### Calculated mean nearest-neighbour distance, minimum direct gap and density for crystals of three elements

This file holds mean nearest-neighbour distance, minimum direct gap and density for 8 crystals of three elements. The values come from rVV10 calculations run in the unnamed plane-wave code. The mean atomic mass is not a calculated result. It follows from the formula.

\begin{tabular}{lrrrrr}
\hline
crystal & structure & mean nearest-neighbour distance (Å) & minimum direct gap (eV) & mean atomic mass (u) & density (g/cm³) \\
\hline
AlBN2 & Cm & 1.631 & 1.29 & 16.45 & 3.20 \\
GaB2N3 & R32 & 1.546 & 0.42 & 22.23 & 3.31 \\
PbHCl2 & P2\_1/c & 2.012 & 1.22 & 69.78 & 4.42 \\
ZnSnSe2 & P-6m2 & 2.600 & 0.35 & 85.51 & 4.56 \\
HfSnS4 & P-3m1 & 2.595 & 1.38 & 70.91 & 5.08 \\
Ag2TeO3 & Pma2 & 2.067 & 1.74 & 65.22 & 6.71 \\
MoTeSe & Pnma & 2.633 & 0.94 & 100.84 & 6.90 \\
Mo4Te7Se & P3m1 & 2.735 & 0.55 & 113.00 & 7.25 \\
\hline
\end{tabular}

The largest mean nearest-neighbour distance belongs to Mo4Te7Se (2.735 Å). The smallest mean nearest-neighbour distance belongs to GaB2N3 (1.546 Å). In most cases, the mean nearest-neighbour distance is larger where the mean atomic mass is higher. This is a tendency, not a rule. The trend does not hold for GaB2N3 and AlBN2. Mean atomic mass: 22.23 u for GaB2N3, 16.45 u for AlBN2. Mean nearest-neighbour distance: 1.546 Å for GaB2N3, 1.631 Å for AlBN2. So GaB2N3 has the higher mean atomic mass, but its mean nearest-neighbour distance is smaller. Compare PbHCl2 (mean atomic mass 69.78 u, mean nearest-neighbour distance 2.012 Å) with HfSnS4 (mean atomic mass 70.91 u, mean nearest-neighbour distance 2.595 Å). The mean atomic mass is close, the mean nearest-neighbour distance is clearly different.